## A table of films with (100) faces with their electron affinity and minimum direct gap

We calculated the electron affinity and minimum direct gap of 11 films with (100) faces with PBE in CP2K, and the table collects the results. A relaxation with PBEsol preceded these calculations and fixed the structures.

| crystal | crystal structure | film | electron affinity (eV) | minimum direct gap (eV) |
|---|---|---|---|---|
| ZnGeN2(100) | Pna2_1 | 13.6 Å | 4.361 | 1.13 |
| In5P3N2(100) | Imm2 | 5.8 Å | 4.350 | 0.88 |
| Al4GaAs5(100) | I-4 | 9.0 Å | 4.349 | 0.56 |
| MgZn3Hg2O6(100) | C2 | 5.1 Å | 4.127 | 1.91 |
| Ga2In3Sb5(100) | C2 | 20.1 Å | 4.052 | 0.66 |
| HfTiO4(100) | Pmn2_1 | 7.8 Å | 3.568 | 3.88 |
| TaAlO4(100) | C2/m | 5.8 Å | 3.245 | 4.52 |
| Na3VO4(100) | I-42m | 10.0 Å | 2.651 | 2.60 |
| AlBN2(100) | Pmn2_1 | 12.7 Å | 2.199 | 2.89 |
| SrBrF(100) | P4/nmm | 6.3 Å | 1.692 | 3.87 |
| BaCO3(100) | C2/m | 10.1 Å | 1.335 | 3.91 |

The minimum direct gap ranges from 0.56 eV for Al4GaAs5(100) to 4.52 eV for TaAlO4(100). A larger minimum direct gap tends to go with a smaller electron affinity in this table. The tendency does not hold for TaAlO4(100) and SrBrF(100). Although TaAlO4(100) has the larger minimum direct gap, 4.52 eV compared with 3.87 eV, its electron affinity of 3.245 eV is larger than the 1.692 eV of SrBrF(100).